**Computed mean nearest-neighbour distance and density of some crystals that contain nitrogen**

Calculations with PBEsol in VASP give the mean nearest-neighbour distance and density of the 6 crystals that contain nitrogen collected in the table. These calculations cannot tell us whether every crystal listed can be made in practice, and several exist only on paper.

```
crystal    structure  mean nearest-neighbour distance (Å)  density (g/cm³)
Si5GeN8        F-43m                                1.835             4.51
NaLiNb2N4       P2/m                                2.163             5.08
Nb6MoN7         R-3m                                2.179             8.57
ZrTaNb4N6       P3m1                                2.189             9.42
HfTiRuN3        P3m1                                2.140            10.19
Ti2Ta2CN        P3m1                                2.123            10.34
```

Knowing the mean nearest-neighbour distance of a crystal in this table tells us little about its density.